**Mean nearest-neighbour distance and density computed for a set of crystals of space group Pmmm**

The mean nearest-neighbour distance and density of 16 crystals of space group Pmmm were computed at the PBE level with VASP. The table below collects the results. Unlike the other columns, the mean atomic mass was obtained from the formula alone. Some of these crystals exist only on paper, and calculations of this kind did not establish whether all of them can be made.

```
crystal,mean nearest-neighbour distance (Å),density (g/cm³),mean atomic mass (u)
Na3InO2,2.2881,3.321,36.0
Cs2Sn2Br3Cl3,3.0860,3.690,84.9
CoNi3Si8,2.3268,4.822,38.3
YSc2N3,2.3023,4.828,36.8
ZrWO4F2,1.9385,4.834,47.1
SiGeO4,1.8315,5.126,27.5
Sc4AlInRu2,2.8418,5.755,65.5
SrCaTaVO6,2.1415,6.034,45.6
Be3BiN,1.9675,6.318,50.0
Zr2CN,2.2965,6.857,52.1
ZnTlCuSb2,2.7777,7.405,115.4
LaNdCo10,2.5046,8.460,72.7
MnNi4Pd2Pt,2.6047,11.123,87.2
TaCuAgPt,2.7443,14.030,136.9
AgPt,2.8035,15.233,151.5
NiIr,2.4974,16.156,125.5
```

Crystals with a higher mean atomic mass mostly had a larger mean nearest-neighbour distance as well. NiIr was an exception when compared with Sc4AlInRu2. Its mean atomic mass was higher, 125.5 u against 65.5 u, and yet its mean nearest-neighbour distance was smaller, 2.4974 Å against 2.8418 Å. Be3BiN also departed from the tendency when compared with YSc2N3. Its mean atomic mass was higher (50.0 u against 36.8 u), but its mean nearest-neighbour distance was smaller (1.9675 Å against 2.3023 Å).